Films with (10-10) faces: surface energy, ionisation energy and electron affinity

The values in the table are not measured but calculated: surface energy, ionisation energy and electron affinity for 8 films with (10-10) faces, obtained with PBE in VASP.

```
crystal         crystal structure    film  surface energy (J/m²)  ionisation energy (eV)  electron affinity (eV)
MgS(10-10)                 P6_3mc   7.0 Å                    0.6                    6.63                    3.85
AgHF2(10-10)                 R-3m   6.7 Å                    0.2                    6.37                    5.39
GaN(10-10)               wurtzite   8.4 Å                    1.5                    5.65                    4.17
GaIn5P6(10-10)               P31m  18.7 Å                    0.5                    5.12                    4.14
HgTe(10-10)                P3_221   6.8 Å                    0.2                    4.81                    4.22
ScAlN2(10-10)                R-3m   5.3 Å                    2.8                    4.50                    3.75
AlIn2P3(10-10)              P-3m1   6.6 Å                    0.4                    4.18                    4.08
NbGaC2(10-10)              P6_3mc  14.9 Å                    1.6                    3.49                    3.42
```

Crystals with a higher surface energy mostly have a smaller electron affinity. A case that runs against it is GaN(10-10), whose surface energy of 1.5 J/m² exceeds the 0.4 J/m² of AlIn2P3(10-10), while its electron affinity of 4.17 eV is larger than the value for AlIn2P3(10-10), 4.08 eV.